### Volume per atom and bulk modulus for a set of crystals of space group Pm-3m that contain silicon

This section collects volume per atom and bulk modulus for 8 crystals of space group Pm-3m that contain silicon. The values are results of PBE calculations carried out with GPAW 26.7.0. Only the mean atomic mass is not a calculated quantity here. It is fixed by the formula.

| crystal | mean atomic mass (u) | volume per atom (Å³) | bulk modulus (GPa) |
|---|---|---|---|
| Ca3SiO | 32.9 | 21.1 | 60 |
| Mg8Si3Sn | 33.1 | 22.6 | 51 |
| Si3GeC4 | 25.6 | 9.0 | 217 |
| SiGe3C4 | 36.8 | 10.0 | 187 |
| ScSi4Sn3 | 64.2 | 22.3 | 67 |
| Sc3GaSi | 46.5 | 24.5 | 59 |
| Sc3AlSi | 38.0 | 24.6 | 62 |
| Mg8SiSn3 | 48.2 | 25.0 | 44 |

There is a general tendency for the volume per atom to be smaller in crystals whose bulk modulus is higher. Not every pair follows the rule. For Sc3AlSi the bulk modulus is 62 GPa and for Mg8Si3Sn it is 51 GPa, yet the volume per atom of Sc3AlSi (24.6 Å³) is larger than that of Mg8Si3Sn (22.6 Å³).

The volume per atom ranges from 9.0 Å³ for Si3GeC4 to 25.0 Å³ for Mg8SiSn3. The 3 crystals that contain scandium have a mean volume per atom of 23.8 Å³, the others one of 17.5 Å³. PBE usually gives volumes slightly larger than measured ones, and therefore densities that are slightly too low.